For this comparison I took 16 crystals that contain cobalt and calculated their mean nearest-neighbour distance and elastic constant C44 with LDA, using CP2K.

<table>
<tr><th>crystal</th><th>mean nearest-neighbour distance (Å)</th><th>C44 (GPa)</th></tr>
<tr><td>AlCo (CsCl type)</td><td>2.41</td><td>161.43</td></tr>
<tr><td>CoSi (P2_13)</td><td>2.28</td><td>131.65</td></tr>
<tr><td>FeCo (WC type)</td><td>2.37</td><td>127.56</td></tr>
<tr><td>GaCo (CsCl type)</td><td>2.44</td><td>127.31</td></tr>
<tr><td>TiCoAs (half-Heusler)</td><td>2.38</td><td>104.43</td></tr>
<tr><td>CoGe (P2_13)</td><td>2.33</td><td>99.38</td></tr>
<tr><td>ZrTiCo2As2 (P-4m2)</td><td>2.42</td><td>92.65</td></tr>
<tr><td>Al3CoCu (P3m1)</td><td>2.39</td><td>90.95</td></tr>
<tr><td>ZrCoAs (half-Heusler)</td><td>2.48</td><td>87.25</td></tr>
<tr><td>ZrTiCo2Sb2 (P-4m2)</td><td>2.54</td><td>68.85</td></tr>
<tr><td>VCo2Si2 (I4/mmm)</td><td>2.28</td><td>64.88</td></tr>
<tr><td>Al2Co (CdI2 type)</td><td>2.40</td><td>58.18</td></tr>
<tr><td>TiCoBi (half-Heusler)</td><td>2.56</td><td>45.95</td></tr>
<tr><td>CoNiGe4 (R-3m)</td><td>2.39</td><td>44.33</td></tr>
<tr><td>ZrTiCo2Bi2 (P-4m2)</td><td>2.59</td><td>43.42</td></tr>
<tr><td>MnCoS (half-Heusler)</td><td>2.29</td><td>20.25</td></tr>
</table>

There is no obvious pattern connecting the elastic constant C44 with the mean nearest-neighbour distance in this set. AlCo has the highest elastic constant C44 here (161.43 GPa), while MnCoS sits at the other end with 20.25 GPa. Whether each of these crystals can be made is not something these calculations reveal, and some of them are known only on paper.